## Crystals of three elements: elastic constant C33, minimum optical phonon frequency, Debye temperature and density

Below are the elastic constant C33, minimum optical phonon frequency, Debye temperature and density of 16 crystals of three elements, each calculated with MACE-MPA-0+D3(BJ) using MACE.

| crystal | C33 (GPa) | min. optical phonon at Γ (cm⁻¹) | elastic Debye temperature (K) | density (g/cm³) |
|---|---|---|---|---|
| Yb2SO (P4/mmm) | 231 | -67.9 | 287 | 9.4 |
| ScBi3O6 (R3) | 102 | 79.1 | 235 | 8.4 |
| HfZnO3 (R3c) | 225 | 41.0 | 448 | 8.3 |
| LuYO3 (P3m1) | 197 | 116.0 | 380 | 8.0 |
| AlInO3 (R-3c) | 283 | -142.8 | 465 | 6.3 |
| ZrZnO3 (R3c) | 217 | 76.7 | 488 | 5.7 |
| ScInN2 (P3m1) | 144 | 111.9 | 388 | 5.3 |
| InPO4 (I4_1/amd) | 436 | 95.6 | 517 | 5.2 |
| Zr3Si3N8 (R3) | 270 | 123.3 | 562 | 4.8 |
| Ga2AsP (R3m) | 149 | 72.4 | 350 | 4.7 |
| Cs3AgO (P6_3/mmc) | 33 | 23.0 | 138 | 4.6 |
| LaYS3 (P3m1) | 65 | 74.2 | 232 | 4.4 |
| MgGeO3 (R-3c) | 161 | 29.2 | 564 | 4.4 |
| ScAlO3 (P6_3/mmc) | 284 | 134.2 | 795 | 3.8 |
| MgSiO3 (R32) | 438 | 213.2 | 918 | 3.8 |
| MgSiO3 (R-3c) | 157 | 133.5 | 645 | 3.1 |

I find the highest Debye temperature for MgSiO3 (R32) (918 K) and the lowest for Cs3AgO (138 K). Where the Debye temperature is higher, the elastic constant C33 is usually higher too. I note an exception in MgSiO3 (R-3c) and Yb2SO. The Debye temperature is 645 K for MgSiO3 (R-3c) and 287 K for Yb2SO, and the elastic constant C33 is 157 GPa and 231 GPa, so the elastic constant C33 of MgSiO3 (R-3c) is lower. MgGeO3 compared with AlInO3 is a further case. Its Debye temperature is higher (564 K vs. 465 K), and its elastic constant C33 is nevertheless lower (161 GPa vs. 283 GPa).

In the phonon table, a negative frequency marks an imaginary mode. Where one appears, the structure is not stable in this form.